**Maximum shift of a host atom, outward shift of the neighbours and maximum gap near the Fermi level of point defects in crystals that contain hafnium**

For 10 point defects in crystals that contain hafnium, we calculate the maximum shift of a host atom, outward shift of the neighbours and maximum gap near the Fermi level with r2SCAN+D3(BJ), running the calculations in VASP 6.6.1, and collect the results in the table below.

```
crystal    crystal structure                                               defect  max. shift of a host atom (Å)  mean outward shift of neighbours (Å)  max. gap near the Fermi level (eV)
HfSeS                     Cm           Se vacancy (site 3 of 3), cell of 26 atoms                           0.31                                  0.31                               1.344
Hf2SeS3                 P3m1                   S-on-Se antisite, cell of 24 atoms                           0.02                                 -0.02                               1.123
Hf2Se3S                 P3m1                   Se-on-S antisite, cell of 24 atoms                           0.03                                  0.03                               0.733
ZrHfSe2S2              P-3m1                   S-on-Se antisite, cell of 24 atoms                           0.02                                 -0.02                               0.692
Hf3TiS8                 P2/m            S vacancy (site 2 of 3), cell of 23 atoms                           0.38                                  0.36                               1.269
HfS2               CdI2 type                          S vacancy, cell of 26 atoms                           0.32                                  0.32                               1.595
Hf2TiS6                 C2/m  S vacancy (next to 1 Hf and 2 Ti), cell of 26 atoms                           0.36                                  0.34                               0.971
HfSn2SeS5               P3m1                   S-on-Se antisite, cell of 36 atoms                           0.03                                 -0.02                               1.243
Hf3Se5S                 P3m1     S-on-Se antisite (site 3 of 5), cell of 36 atoms                           0.03                                 -0.03                               0.795
ZrHf3S8                 C2/m           Hf vacancy (site 2 of 2), cell of 23 atoms                           0.84                                  0.05                               1.349
```

- Between the S-on-Se antisite in ZrHfSe2S2, at 0.692 eV, and the S vacancy in HfS2, at 1.595 eV, lie the maximum gaps near the Fermi level of all the other crystals.
- Where the maximum gap near the Fermi level is larger, the maximum shift of a host atom tends to be larger too.
- With a maximum gap near the Fermi level of 1.123 eV, the S-on-Se antisite in Hf2SeS3 outranks the Se-on-S antisite in Hf2Se3S at 0.733 eV. Its maximum shift of a host atom, however, comes out smaller: 0.02 Å for the S-on-Se antisite in Hf2SeS3 against 0.03 Å for the Se-on-S antisite in Hf2Se3S.
- Split the table in two: 6 crystals contain selenium and average a maximum gap near the Fermi level of 0.988 eV, and the remaining ones average 1.296 eV.
- With a maximum gap near the Fermi level of 1.344 eV against 1.349 eV, the Se vacancy in HfSeS and the Hf vacancy in ZrHf3S8 look alike, yet their maximum shifts of a host atom differ clearly: 0.31 Å for the Se vacancy in HfSeS, 0.84 Å for the Hf vacancy in ZrHf3S8.